# Table: distance to the site's neighbours, substitution energy and change in volume per atom for point defects in crystals that contain gallium

Below are 9 point defects in crystals that contain gallium with their distance to the site's neighbours, substitution energy and change in volume per atom. The values were calculated with SevenNet-0+D3(BJ), using SevenNet.

| crystal | crystal structure | defect | mean distance to neighbours (Å) | substitution energy (eV) | change in volume (%) |
|---|---|---|---|---|---|
| Ga6AsP5 | R3 | Pb-doped, cell of 24 atoms | 2.65 | 1.8 | 3.688 |
| GaAs | zinc blende | Sb-doped, cell of 32 atoms | 2.67 | 1.3 | 1.500 |
| GaIn3Te2Se2 | P3m1 | Sb-doped, cell of 32 atoms | 2.66 | 0.8 | 1.323 |
| Al4GaP5 | R3m | Si-doped, cell of 30 atoms | 2.41 | 1.7 | 0.818 |
| GaAlN2 | P3m1 | C-doped, cell of 36 atoms | 1.94 | 3.8 | 0.780 |
| GaS | P6_3/mmc | Ge-doped, −2.25% biaxial strain in the (0001) plane, cell of 32 atoms | 2.36 | 0.5 | 0.239 |
| Ga2SeS | P3m1 | As-doped, cell of 32 atoms | 2.39 | 1.2 | 0.112 |
| Ga4TeSe3 | P3m1 | Zn-doped, cell of 32 atoms | 2.58 | 0.6 | -0.017 |
| Al3GaO6 | R3 | Si-doped, cell of 40 atoms | 1.83 | 2.2 | -0.493 |

Crystals with a larger distance to the site's neighbours mostly have a larger change in volume per atom as well, though not without exceptions. Zn-doped Ga4TeSe3 and C-doped GaAlN2 go against this. The distance to the site's neighbours of Zn-doped Ga4TeSe3 is larger (2.58 Å against 1.94 Å), but its change in volume per atom is smaller (-0.017 % against 0.780 %). Pb-doped Ga6AsP5 and Sb-doped GaAs have nearly the same distance to the site's neighbours (2.65 Å and 2.67 Å) but clearly different changes in volume per atom (3.688 % and 1.500 %).

These are neutral defects. The reference for the exchanged atoms is the pure elements.